Calculated formation energy and minimum direct gap across crystals that contain rubidium

Using vdW-DF-cx in SIESTA, we calculated the formation energy and minimum direct gap of 8 crystals that contain rubidium, and the results are listed below. The column for mean atomic mass is taken from the formula of each crystal, not from the calculations.

| crystal | structure | mean atomic mass (u) | formation energy (eV/atom) | minimum direct gap (eV) |
|---|---|---|---|---|
| Rb2Ti2Au2PN3 | Fmm2 | 73.4 | -0.570 | 0.87 |
| Rb2Hf2Au2PN3 | Fmm2 | 99.5 | -0.639 | 0.87 |
| Rb2Zr2Au2PN3 | Fmm2 | 82.0 | -0.643 | 0.74 |
| RbTiCuN2 | P-4m2 | 45.0 | -0.849 | 1.32 |
| Rb5NaSe3 | P-62m | 76.4 | -1.077 | 1.11 |
| Rb3TaO8 | I-42m | 47.1 | -1.688 | 3.18 |
| Rb4ZnHgCl8 | Pm | 63.7 | -1.847 | 3.12 |
| RbLaMgMoO6 | F-43m | 44.1 | -2.810 | 1.98 |

Of all entries, Rb3TaO8 has the largest minimum direct gap at 3.18 eV, and Rb2Zr2Au2PN3 has the smallest minimum direct gap at 0.74 eV. In most cases, the crystals with a larger minimum direct gap show a lower formation energy. Exceptions exist. For Rb3TaO8, the minimum direct gap is 3.18 eV and the formation energy -1.688 eV/atom, for RbLaMgMoO6 they are 1.98 eV and -2.810 eV/atom, so the minimum direct gap of Rb3TaO8 is larger while its formation energy is higher. Splitting the table, the 4 entries that contain nitrogen come out at a mean minimum direct gap of 0.95 eV, compared with 2.35 eV for the remainder.